This table gives calculated values of the Poisson's ratio and lattice parameter c for 6 crystals of the WC type. The calculations used LDA as implemented in Quantum ESPRESSO.

\begin{tabular}{lrr}
\hline
crystal & Poisson's ratio & c (Å) \\
\hline
NbC & 0.34 & 2.841 \\
WN & 0.30 & 2.857 \\
WP & 0.25 & 3.174 \\
NbP & 0.25 & 3.304 \\
NbAs & 0.25 & 3.443 \\
NbN & 0.23 & 2.840 \\
\hline
\end{tabular}

The Poisson's ratio ranges from 0.23 for NbN to 0.34 for NbC. In this table, the lattice parameter c and the Poisson's ratio show no clear relation to each other. The lattice parameter c does not settle the Poisson's ratio, as NbC and NbN show. Their lattice parameter c is close (2.841 Å against 2.840 Å), while their Poisson's ratio is 0.34 against 0.23.